Values of band gaps are given for 7 crystals that contain gallium. They were obtained from optB88-vdW calculations run in SIESTA 5.4.2. The atomic positions and cell shapes come from an earlier relaxation with r2SCAN. The mean atomic mass is not a calculated result. It follows from the chemical formula.

```
crystal        structure  band gap (eV)  mean atomic mass (u)
ZnAlGaS4             I-4          3.077                 41.48
Al4GaAs5              Cm          1.635                 55.23
GaSbO4              C2/m          1.228                 42.58
Ba4Y2ScGaSe10         Cm          1.189                 90.64
GaIn4As5              Cm          0.000                 90.36
LuGa5Co           P4/mmm          0.000                 83.22
LaGa5Pt           P4/mmm          0.000                 97.52
```

Crystals with a higher mean atomic mass tend to have a smaller band gap. The trend does not hold for Ba4Y2ScGaSe10 relative to LuGa5Co: mean atomic mass 90.64 u against 83.22 u, band gap 1.189 eV against 0.000 eV. The crystal with the higher mean atomic mass thus has the larger band gap.